Crystals that contain selenium: density of states near the Fermi level and density

This table gives 13 crystals that contain selenium and their density of states near the Fermi level and density. All values come from AM05 calculations run in SIESTA.

```
crystal     structure  DOS within 0.2 eV of the Fermi level (states/eV per atom)  density (g/cm³)
ZnPbSe2          R-3m                                                       0.03             7.58
Cu2TeSe         P-6m2                                                       0.54             7.45
Cu2SeS          P-6m2                                                       0.68             6.33
LaTiSeO2       P4/mmm                                                       0.36             6.19
YSe         rock salt                                                       0.49             5.96
Cu3AsSe4        I-42m                                                       0.40             5.58
Li2NbBiSe6        R-3                                                       0.74             5.55
Sr2FeMoSe6      Fm-3m                                                       0.89             5.55
CuSbSe2          P3m1                                                       0.42             5.52
SrCaSn2Se6       Imm2                                                       0.17             4.91
Nb2Se5         I4/mmm                                                       0.52             3.51
Na6SeC          P-6m2                                                       0.22             2.07
Li6SeC          P-6m2                                                       0.11             2.04
```

These crystals show no clear trend in the density of states near the Fermi level with the density. Of the crystals in the table, Sr2FeMoSe6 has the highest density of states near the Fermi level, at 0.89 states/eV per atom. ZnPbSe2 has the lowest, at 0.03 states/eV per atom.